Using VASP with PBE, density and formation energy were computed for 10 crystals of space group R-3m that contain cobalt, and these values make up the table below.

| crystal | density (g/cm³) | formation energy (eV/atom) |
|---|---|---|
| Co3Pd2 | 10.028 | 0.09 |
| Zr7Co6 | 7.768 | -0.26 |
| CoNiRu2Si8 | 5.333 | -0.34 |
| Nb7Co6 | 8.973 | -0.20 |
| CoIrRu2Si8 | 6.395 | -0.36 |
| Co3Ni2Si10 | 4.908 | -0.44 |
| CoPdRu2Si8 | 5.524 | -0.31 |
| InFe2Co4Si | 8.306 | -0.15 |
| Al2Ga2CoAu | 7.242 | -0.31 |
| CoPtRu2Si8 | 6.341 | -0.36 |

The density ranges from 4.908 g/cm³ for Co3Ni2Si10 up to 10.028 g/cm³ for Co3Pd2. As a rule, though not without exceptions, a higher formation energy goes together with a higher density in this table. Compare CoPdRu2Si8 with CoIrRu2Si8. With -0.31 eV/atom against -0.36 eV/atom, CoPdRu2Si8 has the higher formation energy, and still its density is lower: 5.524 g/cm³ against 6.395 g/cm³. Going down a group for a single element gives the series CoNiRu2Si8 5.333 g/cm³, CoPdRu2Si8 5.524 g/cm³, CoPtRu2Si8 6.341 g/cm³, along which the density increases at every step. Among the crystals, 6 contain silicon. Their mean density is 6.135 g/cm³, while that of the others is 8.503 g/cm³.